## The lattice parameter a, minimum optical phonon frequency and maximum zone-centre phonon frequency without LO shift of crystals with the rutile structure that contain fluorine

The table below lists the lattice parameter a, minimum optical phonon frequency and maximum zone-centre phonon frequency without LO shift of 6 crystals with the rutile structure that contain fluorine, all of which were calculated with PBEsol in Quantum ESPRESSO 7.5.

```
crystal	a (Å)	min. optical phonon at Γ (cm⁻¹)	max. phonon at Γ, no LO shift (cm⁻¹)
CaF2	5.153	50.0	427.67
SnF2	5.462	-140.2	349.30
PdF2	4.825	24.5	388.74
CdF2	5.117	30.9	449.87
MgF2	4.637	84.1	500.26
ZnF2	4.711	58.0	507.68
```

The lattice parameter a and the minimum optical phonon frequency appear to be inversely linked, since a larger lattice parameter a generally comes with a lower minimum optical phonon frequency in this set. An example that breaks the trend is CaF2, whose lattice parameter a of 5.153 Å is larger than the 4.825 Å of PdF2, but whose minimum optical phonon frequency of 50.0 cm⁻¹ is higher than the 24.5 cm⁻¹ of PdF2. The lattice parameter a ranges from 4.637 Å for MgF2, which has the smallest lattice parameter a, up to 5.462 Å for SnF2, which has the largest lattice parameter a. One thing to keep in mind when reading the table is that negative frequencies are really imaginary ones, so a structure that has them is not stable as it stands.